We calculated the mean nearest-neighbour distance and density of 7 crystals of two elements with r2SCAN+rVV10, using VASP 6.6.1, and the results are collected in the table. The mean atomic mass comes straight from the formula and is not an outcome of the calculations.

```
crystal   structure  mean nearest-neighbour distance (Å)  mean atomic mass (u)  density (g/cm³)
Pt2Si      P6_3/mmc                                 2.49                139.41            15.58
NbZn3    Cu3Au type                                 2.75                 72.26             8.16
HfSe2      P4_2/nmc                                 2.64                112.14             7.95
GeSn      rock salt                                 2.86                 95.67             6.79
GeC             R3m                                 1.98                 42.32             5.84
ScSe      rock salt                                 2.73                 61.96             5.08
MoH6          Im-3m                                 1.00                 14.57             3.61
```

On the whole, crystals with a higher density also have a higher mean atomic mass, though the pattern is not without exceptions. The tendency does not always hold. For NbZn3 the density is 8.16 g/cm³, for HfSe2 it is 7.95 g/cm³. The mean atomic mass of NbZn3 is 72.26 u, which is lower than the 112.14 u of HfSe2. It is worth writing down the relation used throughout. The density is the mean atomic mass divided by the volume per atom, and with u and Å³ as units, multiplying by 1.6605 yields g/cm³. No crystal in the table exceeds Pt2Si in density, which reaches 15.58 g/cm³ there, and none falls below MoH6, at 3.61 g/cm³.